**Crystals of space group P1 that contain tin: longitudinal speed of sound, Debye temperature and lattice parameter b**

For 13 crystals of space group P1 that contain tin, the longitudinal speed of sound, Debye temperature and lattice parameter b were calculated with PET-OMAD-S, using UPET, and the results are collected in the following table. Calculations such as these say nothing about whether each crystal can be made, and some of the crystals exist only on paper.

| crystal | longitudinal speed of sound (km/s) | elastic Debye temperature (K) | b (Å) |
|---|---|---|---|
| HfSi2Ge2SnN8 | 6.51 | 526 | 5.834 |
| Zn2SnPbSb2As2 | 3.44 | 192 | 7.516 |
| Si8Ge2SnC | 6.53 | 456 | 6.550 |
| Ge2SnPbBi4Te10 | 2.68 | 156 | 7.577 |
| Si8GeSn | 6.52 | 439 | 6.798 |
| Si10Ge5Sn | 6.04 | 409 | 7.867 |
| Si22GeSn | 7.33 | 501 | 7.757 |
| Si4SnC | 6.72 | 477 | 6.397 |
| ZnHgSnSeS3 | 3.15 | 204 | 5.653 |
| Mg4Si2GeSnN8 | 8.09 | 664 | 5.506 |
| Cu2Au3Sn | 3.19 | 151 | 5.124 |
| Si5GeSn2 | 5.37 | 345 | 8.101 |
| ZnHgSnSe3S | 2.96 | 190 | 5.751 |

The lattice parameter b ranges from 5.124 Å for Cu2Au3Sn to 8.101 Å for Si5GeSn2. Sorting the crystals by longitudinal speed of sound gives no recognizable order in the lattice parameter b. Of the crystals in the table, 8 contain germanium. Their mean lattice parameter b is 6.999 Å, and that of the others 6.088 Å.